Table of maximum zone-centre phonon frequency without LO shift and volume per atom for crystals of space group Cm that contain carbon

Below you find the maximum zone-centre phonon frequency without LO shift and volume per atom of 10 crystals of space group Cm that contain carbon. None of these values were measured. They were calculated with PET-OMat-S in UPET 0.3.1.

```json
[
  {"crystal": "Si8Ge5C3", "max. phonon at Γ, no LO shift (cm⁻¹)": 734, "volume per atom (Å³)": 17.02},
  {"crystal": "Ti3CrCN3", "max. phonon at Γ, no LO shift (cm⁻¹)": 683, "volume per atom (Å³)": 9.52},
  {"crystal": "Hf2SiC3", "max. phonon at Γ, no LO shift (cm⁻¹)": 972, "volume per atom (Å³)": 12.24},
  {"crystal": "Al8Si3C3", "max. phonon at Γ, no LO shift (cm⁻¹)": 761, "volume per atom (Å³)": 15.94},
  {"crystal": "SiSnC", "max. phonon at Γ, no LO shift (cm⁻¹)": 721, "volume per atom (Å³)": 17.06},
  {"crystal": "SnC7", "max. phonon at Γ, no LO shift (cm⁻¹)": 1423, "volume per atom (Å³)": 10.71},
  {"crystal": "SiSnC8", "max. phonon at Γ, no LO shift (cm⁻¹)": 1119, "volume per atom (Å³)": 8.29},
  {"crystal": "SiSn2C3", "max. phonon at Γ, no LO shift (cm⁻¹)": 1410, "volume per atom (Å³)": 17.39},
  {"crystal": "ZrHf5CN5", "max. phonon at Γ, no LO shift (cm⁻¹)": 613, "volume per atom (Å³)": 11.90},
  {"crystal": "Ta3Si3C5", "max. phonon at Γ, no LO shift (cm⁻¹)": 857, "volume per atom (Å³)": 10.82}
]
```

The volume per atom and the maximum zone-centre phonon frequency without LO shift do not follow each other in any clear way. Knowing one does not tell you the other in this table. Now split the table into two groups. 7 crystals contain silicon. Their mean volume per atom is 14.11 Å³. The remaining crystals have a mean volume per atom of 10.71 Å³.